## Table of band gaps for crystals of space group Cmmm

I ran SCAN calculations in GPAW 26.7.0 for 12 crystals of space group Cmmm, and the table gives their band gaps. For the structures, I used the result of a relaxation with r2SCAN done before these runs. The mean atomic mass column is derived from the formulas, not from the calculations.

| crystal | mean atomic mass (u) | band gap (eV) |
|---|---|---|
| CsAsI4 | 119.2 | 1.2 |
| GaIn3 | 103.5 | 0.0 |
| CsAsBr4 | 87.9 | 1.9 |
| La2LuTaO7 | 67.8 | 3.4 |
| LaTaO4 | 64.0 | 2.8 |
| La2YTaO7 | 60.0 | 3.8 |
| La2ScTaO7 | 56.0 | 3.1 |
| YTaO4 | 55.6 | 3.1 |
| La2TaAlO7 | 54.3 | 1.1 |
| Hf2SiGeO8 | 48.8 | 2.2 |
| HfSiGeSnO8 | 43.8 | 2.6 |
| SiGeSn2O8 | 38.8 | 2.2 |

Across the table, the band gap and the mean atomic mass vary without a clear pattern between them. The mean band gap is 2.7 eV for the 9 crystals that contain oxygen and 1.0 eV for all other crystals in the table.